Here we turn to 6 selenium vacancies. Their defect formation energy and density of states near the Fermi level, as calculated with rev-vdW-DF2 in CP2K 2026.2, are listed in the table that follows.

```
crystal    crystal structure                                               defect  defect formation energy (eV)  DOS within 0.4 eV of the Fermi level (states/eV per atom)
NbMoSe4                P-6m2          Se vacancy (next to 3 Mo), cell of 23 atoms                         3.278                                                       0.52
NbW2MoSe8               Pmm2  Se vacancy (next to 2 Mo and 1 W), cell of 23 atoms                         3.169                                                       0.35
NbMoTeSe3               P3m1           Se vacancy (site 2 of 3), cell of 23 atoms                         2.590                                                       0.31
ZrPtTeSe3               P3m1           Se vacancy (site 2 of 3), cell of 23 atoms                         1.871                                                       0.31
NbWSe4                 P-6m2          Se vacancy (next to 3 Nb), cell of 23 atoms                         2.385                                                       0.27
HfWSe2S2                P3m1          Se vacancy (next to 3 Hf), cell of 23 atoms                         2.153                                                       0.24
```

The defect formation energy ranges from 1.871 eV for the Se vacancy in ZrPtTeSe3 up to 3.278 eV for the Se vacancy in NbMoSe4. We can see a general tendency here: where the defect formation energy is higher, the density of states near the Fermi level is mostly higher as well. Looking closely, the Se vacancy in NbWSe4 and the Se vacancy in ZrPtTeSe3 do not fit the pattern. The defect formation energy is 2.385 eV for the Se vacancy in NbWSe4 and 1.871 eV for the Se vacancy in ZrPtTeSe3, while the density of states near the Fermi level is 0.27 states/eV per atom for the Se vacancy in NbWSe4 and 0.31 states/eV per atom for the Se vacancy in ZrPtTeSe3, so the density of states near the Fermi level of the Se vacancy in NbWSe4 is lower. Averaging over the 3 crystals that contain molybdenum, we obtain a defect formation energy of 3.012 eV, whereas the rest of the table gives 2.136 eV.

The defect energies are for neutral defects, with atoms exchanged with the pure elements.